For 14 single layers that contain sulfur, the electron affinity and ionisation energy were calculated with HSEsol, using VASP 6.6.1, and the results are collected in the table. Before these calculations, the crystal structures had been relaxed with PBEsol.

```json
[
  {"crystal": "Zr3SnS8", "electron affinity (eV)": 6.338, "ionisation energy (eV)": 7.11},
  {"crystal": "Hf3SnS8", "electron affinity (eV)": 6.259, "ionisation energy (eV)": 7.10},
  {"crystal": "TaRhS4", "electron affinity (eV)": 5.370, "ionisation energy (eV)": 6.36},
  {"crystal": "Zr2Hf2TeSe3S4", "electron affinity (eV)": 5.163, "ionisation energy (eV)": 5.78},
  {"crystal": "ZrS2", "electron affinity (eV)": 5.115, "ionisation energy (eV)": 6.96},
  {"crystal": "ZrHf2S6", "electron affinity (eV)": 5.053, "ionisation energy (eV)": 6.93},
  {"crystal": "HfS2", "electron affinity (eV)": 4.993, "ionisation energy (eV)": 6.92},
  {"crystal": "Bi4Sb2Te4S5", "electron affinity (eV)": 4.778, "ionisation energy (eV)": 5.76},
  {"crystal": "ZrS3", "electron affinity (eV)": 4.647, "ionisation energy (eV)": 6.55},
  {"crystal": "PtSnTeSeS2", "electron affinity (eV)": 4.638, "ionisation energy (eV)": 5.44},
  {"crystal": "Sb4Se5S", "electron affinity (eV)": 4.558, "ionisation energy (eV)": 6.11},
  {"crystal": "PtSnSe2S2", "electron affinity (eV)": 4.526, "ionisation energy (eV)": 6.06},
  {"crystal": "BiSbTe2S", "electron affinity (eV)": 4.361, "ionisation energy (eV)": 5.51},
  {"crystal": "Ge4SeS3", "electron affinity (eV)": 3.058, "ionisation energy (eV)": 4.72}
]
```

In most pairs of crystals, the one with the larger electron affinity also has the higher ionisation energy. The tendency does not hold for Zr2Hf2TeSe3S4 compared with ZrS3. With 5.163 eV its electron affinity is larger than the 4.647 eV of ZrS3, while its ionisation energy of 5.78 eV is lower than 6.55 eV.